**Table of mean nearest-neighbour distance, band gap and surface energy for films with (0001) faces**

The table lists the mean nearest-neighbour distance, band gap and surface energy of 11 films with (0001) faces, all calculated with LDA in CP2K 2026.2.

```
crystal       crystal structure    film  mean nearest-neighbour distance (Å)  band gap (eV)  surface energy (J/m²)
Ge3N4(0001)              P6_3/m   7.7 Å                               1.7673           0.96                  2.442
Zr(0001)                    hcp  10.2 Å                               3.0089           0.00                  1.884
Ni3Sn(0001)            P6_3/mmc   8.4 Å                               2.4740           0.00                  1.842
Y2O3(0001)                 R-3c   5.0 Å                               2.0784           2.18                  1.655
Sc(0001)                    hcp  15.3 Å                               3.0867           0.00                  1.456
Ga2O3(0001)                R-3c   4.5 Å                               1.8203           2.37                  1.422
Y(0001)                     hcp   8.4 Å                               3.3875           0.00                  1.187
MgSnO3(0001)                R-3   4.7 Å                               1.9386           3.09                  1.170
La2O3(0001)               P-3m1   6.0 Å                               2.3990           3.80                  0.959
Cu2Sn3(0001)           P6_3/mmc   6.3 Å                               2.6225           0.00                  0.855
Al2S3(0001)                R-3c  10.9 Å                               2.3271           1.22                  0.386
```

Where the mean nearest-neighbour distance is larger, the band gap tends to be smaller. The tendency fails for La2O3(0001) against Ge3N4(0001): the mean nearest-neighbour distance of La2O3(0001) is larger (2.3990 Å versus 1.7673 Å), and still its band gap is larger (3.80 eV versus 0.96 eV).